**Calculated substitution energy and maximum atomic spin moment for silver-doped crystals**

The table below lists the substitution energy and maximum atomic spin moment of 8 silver-doped crystals, calculated with PBEsol in VASP 6.6.1.

```
crystal  crystal structure                      defect  substitution energy (eV)  max. spin moment of an atom (μB)
FeSb3                 Im-3  Ag-doped, cell of 32 atoms                       0.2                               0.9
TiSiO4                P321  Ag-doped, cell of 36 atoms                      12.4                               0.8
CaZnO2                P3m1  Ag-doped, cell of 48 atoms                       6.3                               0.3
SrCdF4                R-3m  Ag-doped, cell of 24 atoms                       8.9                               0.5
Mg2ZnO3              P-3m1  Ag-doped, cell of 24 atoms                       3.7                               0.4
Co                   Fd-3m  Ag-doped, cell of 24 atoms                       0.7                               1.8
MgZnO2                P3m1  Ag-doped, cell of 32 atoms                       3.9                               0.3
Al2O3                 R-3c  Ag-doped, cell of 70 atoms                       9.4                               0.7
```

The highest substitution energy in the table belongs to Ag-doped TiSiO4, with 12.4 eV. The lowest belongs to Ag-doped FeSb3, with 0.2 eV. Plotting the substitution energy against the maximum atomic spin moment for these entries gives no recognizable trend. The 5 crystals that contain oxygen have a mean substitution energy of 7.1 eV. The others have a mean of 3.3 eV.